# Computed electron affinity and band gap of sheets that contain selenium

We report the electron affinity and band gap of 14 sheets that contain selenium. Each value was calculated with MS2, as implemented in GPAW. The crystal structures had been relaxed with PBE+D3(BJ) before these calculations.

| crystal | form | electron affinity (eV) | band gap (eV) |
|---|---|---|---|
| GaSe | single layer | 3.606 | 2.484 |
| Ga3Te2Se | 2 layers | 3.690 | 1.533 |
| Ga2TeSe | 2 layers | 3.801 | 1.412 |
| Al2SeS | 3 layers | 4.095 | 1.867 |
| MoSe2 | 4 layers | 4.191 | 0.961 |
| PtSe2 | single layer | 4.321 | 1.482 |
| InSe | 2 layers | 4.449 | 1.373 |
| ScBi2SbTe4Se2 | 2 layers | 4.508 | 0.786 |
| GaInSeS | 4 layers | 4.623 | 1.179 |
| Bi2Te2Se | 2 layers | 4.627 | 0.528 |
| HfSe2 | 3 layers | 5.156 | 0.539 |
| ZrSe2 | 2 layers | 5.255 | 0.536 |
| HfSeS | 4 layers | 5.343 | 0.624 |
| GeSnSe4 | single layer | 5.507 | 0.406 |

Where the electron affinity is larger, the band gap is usually smaller. The trend does not hold for HfSeS and Bi2Te2Se. Although the electron affinity of HfSeS is larger (5.343 eV compared with 4.627 eV), its band gap is larger, at 0.624 eV against 0.528 eV. Of the crystals in the table, GaSe has the largest band gap (2.484 eV) and GeSnSe4 the smallest band gap (0.406 eV).